Maximum atomic spin moment, lattice parameter a and degree of spin polarisation near the Fermi level of crystals of space group Pm-3m that contain carbon

The maximum atomic spin moment, lattice parameter a and degree of spin polarisation near the Fermi level given here for 9 crystals of space group Pm-3m that contain carbon come from PBE calculations in the unnamed plane-wave code.

| crystal | max. spin moment of an atom (μB) | a (Å) | degree of spin polarisation (%) |
|---|---|---|---|
| Pr3ZnC | 1.94 | 4.981 | 75 |
| LiNi3C | 0.18 | 3.755 | 23 |
| GaFe3C | 1.07 | 3.760 | 54 |
| Pr3InC | 1.89 | 5.046 | 85 |
| Co3HgC | 0.41 | 3.849 | 53 |
| Pr3GaC | 1.85 | 4.961 | 84 |
| Mn3GaC | 1.22 | 3.806 | 40 |
| Pr3AlC | 1.85 | 4.985 | 83 |
| Pr3CdC | 1.97 | 5.049 | 76 |

Crystals with a larger maximum atomic spin moment mostly have a larger lattice parameter a. The tendency fails for Pr3ZnC compared with Pr3InC: maximum atomic spin moment 1.94 μB against 1.89 μB, yet lattice parameter a 4.981 Å against 5.046 Å, so its lattice parameter a is smaller despite its larger maximum atomic spin moment. The lattice parameter a shows no steady trend down the group: Pr3AlC 4.985 Å, Pr3GaC 4.961 Å, Pr3InC 5.046 Å. Of the crystals, 5 contain praseodymium. Their mean lattice parameter a is 5.004 Å, against 3.792 Å for the rest.